**Minimum optical phonon frequency and density of crystals that contain scandium**

The table lists 13 crystals that contain scandium together with their minimum optical phonon frequency and density, as calculated with MACE-MPA-0+D3(BJ) in MACE. Unlike the other columns, the mean atomic mass comes straight from the formula rather than from the calculations.

\begin{tabular}{lrrr}
\hline
crystal & min. optical phonon at Γ (cm⁻¹) & mean atomic mass (u) & density (g/cm³) \\
\hline
GdScO3 (P3m1) & 140 & 50.0 & 6.567 \\
ScAlO3 (R3m) & 114 & 24.0 & 3.620 \\
YSc3GaN5 (R3m) & 90 & 36.4 & 5.273 \\
ScAl3O6 (Cm) & 87 & 22.2 & 3.642 \\
Y3Sc4N7 (R-3m) & 85 & 38.9 & 5.114 \\
Sc2S3 (C2/m) & 81 & 37.2 & 3.009 \\
LaScTa2O8 (C2) & 76 & 56.1 & 7.474 \\
ScSb3Te5S (R3m) & 25 & 108.0 & 6.152 \\
LaY2ScO6 (Cm) & -35 & 45.8 & 5.450 \\
ScNbO4 (P-4m2) & -116 & 33.6 & 5.254 \\
Ca2ScNbO6 (P4/mmm) & -161 & 31.4 & 3.995 \\
BaSc2HfO6 (R32) & -224 & 50.2 & 6.313 \\
KScSn2O6 (P4/mmm) & -265 & 41.7 & 5.366 \\
\hline
\end{tabular}

Knowing the mean atomic mass of a crystal in this table tells us little about its minimum optical phonon frequency.

Where the table gives a negative frequency, the frequency is really imaginary, so that structure is not stable in the form shown.